**Calculated minimum direct gap, ionisation energy and electron affinity for films that contain gallium**

The following 8 films that contain gallium were calculated with r2SCAN+rVV10. The program was VASP. The table shows their minimum direct gap, ionisation energy and electron affinity. The structures used here come from an earlier relaxation with PBEsol.

```
crystal,crystal structure,film,minimum direct gap (eV),ionisation energy (eV),electron affinity (eV)
AlGaInP3(010),Imm2,5.9 Å,0.998,5.55,4.954
GaInSe2(100),Pmn2_1,7.9 Å,1.235,5.62,4.598
Ga5Sb2As3(110),–,"10 Å, Sb at the surface",1.012,4.66,4.125
Li2Ga2SeS3(11-20),–,"8 Å, Se at the surface",2.400,6.29,3.890
GaInSb2(11-20),P3m1,8.9 Å,1.401,4.97,3.860
GaBi(110),zinc blende,4.5 Å,1.230,4.55,3.770
GaAgSeS(010),Cc,4.1 Å,2.907,6.33,3.636
GaBiO3(11-20),R3c,5.5 Å,2.860,5.37,2.584
```

- The minimum direct gap and the electron affinity tend to move in opposite directions. Where the minimum direct gap is larger, the electron affinity is mostly smaller.
- Compare Li2Ga2SeS3(11-20) and GaBi(110). The minimum direct gap of Li2Ga2SeS3(11-20) is larger, at 2.400 eV against 1.230 eV. Yet its electron affinity is larger: 3.890 eV against 3.770 eV.
- Consider the 3 crystals that contain indium. Their mean minimum direct gap is 1.211 eV. The remaining crystals average 2.082 eV.